## Computed band gap, shortest interatomic distance, volume per atom and density for crystals of two elements

The following table contains the band gap, shortest interatomic distance, volume per atom and density of 6 crystals of two elements. These values were obtained by calculation with PBE, run in the unnamed plane-wave code.

| crystal | structure | band gap (eV) | shortest distance (Å) | volume per atom (Å³) | density (g/cm³) |
|---|---|---|---|---|---|
| PtSb2 | Pa-3 | 0.00 | 2.717 | 23.4 | 10.35 |
| TaAs | I4_1md | 0.00 | 2.622 | 17.6 | 12.08 |
| AlN | Pm-3n | 2.64 | 1.899 | 12.9 | 2.63 |
| BeSe | zinc blende | 2.67 | 2.242 | 17.4 | 4.21 |
| SiO2 | P6_222 | 5.55 | 1.623 | 14.0 | 2.37 |
| LiCl | rock salt | 6.26 | 2.575 | 17.1 | 2.06 |

On the whole, where the density was higher, the band gap was smaller. This tendency did not hold for BeSe and AlN. Although BeSe had the higher density (4.21 g/cm³ against 2.63 g/cm³), its band gap of 2.67 eV was larger than the 2.64 eV of AlN.